Listed: maximum zone-centre phonon frequency without LO shift and Young's modulus of 13 crystals that contain titanium, computed with r2SCAN in the unnamed code.

| crystal | structure | max. phonon at Γ, no LO shift (cm⁻¹) | Young's modulus (GPa) |
|---|---|---|---|
| HfTi2TaN4 | I-4m2 | 583.29 | 451 |
| SrTiO3 | cubic perovskite | 535.32 | 302 |
| HfTiN | Pmn2_1 | 585.26 | 293 |
| Ti2TaRu3 | P4/mmm | 313.17 | 285 |
| HfTiSi4 | F222 | 402.59 | 268 |
| TiNiSi | half-Heusler | 342.24 | 261 |
| TiTa3Ru2 | P4/mmm | 283.96 | 208 |
| TiAl2Cu | P-6m2 | 342.78 | 192 |
| Ti3Al2Mo3 | R32 | 337.25 | 167 |
| Ti2Ni3S2 | R-3m | 395.18 | 153 |
| TiGa2Ag | P-6m2 | 277.04 | 146 |
| TiAgPt2 | P-6m2 | 300.77 | 125 |
| TiAlAg | P3m1 | 296.56 | 118 |

A tendency is seen: as the maximum zone-centre phonon frequency without LO shift rises, the Young's modulus mostly rises with it. The trend is not followed by Ti2Ni3S2 and Ti2TaRu3. The maximum zone-centre phonon frequency without LO shift of Ti2Ni3S2 is higher (395.18 cm⁻¹, against 313.17 cm⁻¹ for Ti2TaRu3), while the Young's modulus of Ti2Ni3S2, at 153 GPa, is lower than the 285 GPa of Ti2TaRu3.

The mean Young's modulus is 337 GPa for the 3 crystals that contain hafnium and 196 GPa for all others. HfTi2TaN4 and HfTiN have nearly the same maximum zone-centre phonon frequency without LO shift (583.29 cm⁻¹ and 585.26 cm⁻¹), but their Young's modulus differs clearly: 451 GPa against 293 GPa. Of all entries, HfTi2TaN4 has the highest Young's modulus (451 GPa) and TiAlAg the lowest (118 GPa).